# Mean nearest-neighbour distance and maximum zone-centre phonon frequency without LO shift of crystals that contain boron

Calculations with r2SCAN in VASP provide the mean nearest-neighbour distance and maximum zone-centre phonon frequency without LO shift of the 8 crystals that contain boron shown in the table below.

| crystal | structure | mean nearest-neighbour distance (Å) | max. phonon at Γ, no LO shift (cm⁻¹) |
|---|---|---|---|
| AlBSb2 | R3m | 2.3982 | 554 |
| InBAsP | Pmm2 | 2.2138 | 614 |
| AlBP2 | R3m | 2.0832 | 712 |
| B3AsP2 | I-4m2 | 1.9858 | 793 |
| ThVB4 | Cmmm | 2.0291 | 899 |
| Al3BN4 | Pmm2 | 1.7396 | 914 |
| ThB12 | Fm-3m | 1.8312 | 963 |
| B2PN | R3m | 1.6910 | 987 |

Within this set, the largest mean nearest-neighbour distance belongs to AlBSb2 (2.3982 Å), while the smallest mean nearest-neighbour distance is found for B2PN (1.6910 Å). The mean nearest-neighbour distance and the maximum zone-centre phonon frequency without LO shift move in opposite directions in most cases, though not in every pair of crystals. ThVB4 departs from this trend. Its mean nearest-neighbour distance is larger than that of B3AsP2 (2.0291 Å against 1.9858 Å), yet its maximum zone-centre phonon frequency without LO shift is higher (899 cm⁻¹ against 793 cm⁻¹).